# Crystals of space group Pbam that contain oxygen, effective electron mass and lattice parameter b

For 7 crystals of space group Pbam that contain oxygen I calculated the effective electron mass and lattice parameter b with r2SCAN, running the calculations in VASP. The table lists the results.

```
crystal,electron mass (mₑ),b (Å)
Ca2GeO4,0.40,9.34
Zn2SnO4,0.21,9.59
Ca2SnO4,0.38,9.73
Ca2PbO4,0.39,9.79
Ca2HfO4,0.68,9.85
Ta2O5,0.73,12.02
V2O5,1.01,12.11
```

Crystals with a larger lattice parameter b mostly have a larger effective electron mass as well. Against this tendency, the effective electron mass of Ca2SnO4 (0.38 mₑ) is smaller than that of Ca2GeO4 (0.40 mₑ), although Ca2SnO4 has a larger lattice parameter b (9.73 Å against 9.34 Å).

Of the crystals in the table, 4 contain calcium. Their mean lattice parameter b is 9.68 Å, while the others average 11.24 Å. I find the largest lattice parameter b for V2O5 (12.11 Å) and the smallest lattice parameter b for Ca2GeO4 (9.34 Å).